**Computed density of states near the Fermi level and work function across films with (10-10) faces**

Using PBE in VASP, the density of states near the Fermi level and work function were calculated for 11 films with (10-10) faces, and the results are tabulated below.

```
crystal            crystal structure                     film  DOS within 0.2 eV of the Fermi level (states/eV per atom)  work function (eV)
AuPt(10-10)                     R-3m                    5.8 Å                                                      1.036               5.491
Pt2B(10-10)                 P6_3/mmc                   10.2 Å                                                      0.461               5.285
CrSb(10-10)                        –  10 Å, Sb at the surface                                                      0.458               4.815
NiRu(10-10)                     R-3m                    6.0 Å                                                      1.840               4.778
VMoN2(10-10)                   P-3m1                    4.9 Å                                                      0.566               4.564
AlNi(10-10)                     R-3m                    8.7 Å                                                      0.586               4.393
TaMoN2(10-10)                  P-3m1                   10.0 Å                                                      0.416               4.197
Zn(10-10)                          –  12 Å, Zn at the surface                                                      0.278               4.178
TiTaB2(10-10)                   R-3m                    5.6 Å                                                      0.534               4.046
Sc4In2SbN5(10-10)                  –  11 Å, Sb at the surface                                                      0.292               3.834
Sc(10-10)                        hcp                   17.2 Å                                                      2.014               3.524
```

The largest work function belongs to AuPt(10-10) and the smallest work function to Sc(10-10). No clear link between the work function and the density of states near the Fermi level appears in these data. The work function is almost equal for CrSb(10-10) and NiRu(10-10), at 4.815 eV and 4.778 eV, yet their density of states near the Fermi level differs clearly, 0.458 states/eV per atom against 1.840 states/eV per atom.